All 7 crystals of four elements in the table were calculated in Quantum ESPRESSO 7.5 with PBEsol, and the band gap and formation energy given are the resulting values.

| crystal | structure | band gap (eV) | formation energy (eV/atom) |
|---|---|---|---|
| YSc2In3N6 | P3m1 | 1.12 | -0.92 |
| K2IBrO6 | R3m | 2.76 | -0.88 |
| Mg3Zn3W2N8 | Pm | 2.97 | -0.65 |
| VW3CN3 | P3m1 | 0.00 | -0.51 |
| V3Ga2WC2 | P3m1 | 0.00 | -0.46 |
| Al3SbAsP | C222_1 | 0.99 | -0.34 |
| Na3Ga2In3N6 | P-6 | 0.00 | 0.15 |

A larger band gap tends to go with a lower formation energy, although not in every case. Comparing Mg3Zn3W2N8 and YSc2In3N6 shows an exception. The band gap is larger for Mg3Zn3W2N8 (2.97 eV) than for YSc2In3N6 (1.12 eV). The formation energy, however, is higher for Mg3Zn3W2N8 (-0.65 eV/atom) than for YSc2In3N6 (-0.92 eV/atom).

PBEsol tends to give band gaps that are smaller than those measured.